# Crystals of space group Pmm2: calculated mean nearest-neighbour distance and density

This table collects PW91 results for the mean nearest-neighbour distance and density of 20 crystals of space group Pmm2. I performed the calculations with GPAW. I list the mean atomic mass for reference. It follows from the chemical formula rather than from the calculations.

```
crystal     mean nearest-neighbour distance (Å)  density (g/cm³)  mean atomic mass (u)
BaPbAsI                                   3.054              4.4                 136.6
BaPbPI                                    2.992              4.3                 125.6
CdPbTeSe                                  2.817              5.7                 131.5
ZrTaGe2                                   2.801              9.5                 104.4
TiTaGe2                                   2.735              9.3                  93.5
TaNbGe2                                   2.731             10.1                 104.8
TaVGe2                                    2.647              9.8                  94.3
AlGaSbAs                                  2.556              4.6                  73.3
Hf2TiNbSi8                                2.550              6.4                  60.2
TiTa2NbSi8                                2.528              6.7                  60.6
GaIn3AsP3                                 2.510              4.7                  72.8
AlGaSbP                                   2.491              4.1                  62.4
GaInAsP                                   2.490              4.8                  72.6
AlInAsP                                   2.473              4.2                  61.9
VNi2Si                                    2.445              7.0                  49.1
Al2AsP                                    2.422              3.0                  40.0
AlGa3P4                                   2.389              3.5                  45.0
Ni2SiGe                                   2.363              7.2                  54.5
InBAsP                                    2.222              5.0                  57.9
KScSn2O6                                  2.087              5.0                  41.7
```

Of all entries, BaPbAsI has the largest mean nearest-neighbour distance (3.054 Å) and KScSn2O6 the smallest (2.087 Å). Crystals with a higher mean atomic mass tend to have a larger mean nearest-neighbour distance as well. An exception is found for GaInAsP and Hf2TiNbSi8: the mean atomic mass of GaInAsP is higher (72.6 u against 60.2 u), yet its mean nearest-neighbour distance is smaller (2.490 Å against 2.550 Å).

PW91 usually gives volumes slightly larger than measured, and hence densities slightly too low.